**Crystals of space group P2 and their Debye temperature and volume per atom**

The table below lists the Debye temperature and volume per atom of 13 crystals of space group P2. All values were calculated with SevenNet-0 in SevenNet 0.13.0.

```
crystal,elastic Debye temperature (K),volume per atom (Å³)
YScTa2O8,402.5,12.6
SiGeSn2O8,603.3,10.4
LuScNb2O8,419.1,12.4
LuScTa2O8,398.1,12.3
AlGaCdS4,277.8,23.5
W5Mo3,168.3,16.2
TaNbIn2O8,408.6,12.6
CdCuW2O8,288.1,12.6
YScNb2O8,411.7,12.7
HfTiMo2Si8,403.1,14.4
ZrHfTiGeO8,379.3,12.9
Zr2HfSi3O12,341.4,16.5
HfSiGeSnO8,550.0,10.5
```

The Debye temperature was highest for SiGeSn2O8, at 603.3 K, and lowest for W5Mo3, at 168.3 K. In most cases, a higher Debye temperature was accompanied by a smaller volume per atom. This did not hold for YScNb2O8 and LuScTa2O8. The Debye temperature of YScNb2O8, 411.7 K, exceeded that of LuScTa2O8, 398.1 K, but the volume per atom of YScNb2O8 was larger, at 12.7 Å³ against 12.3 Å³. Separating the 3 crystals that contain germanium from the others gave a mean Debye temperature of 510.9 K for the former and 351.9 K for the latter.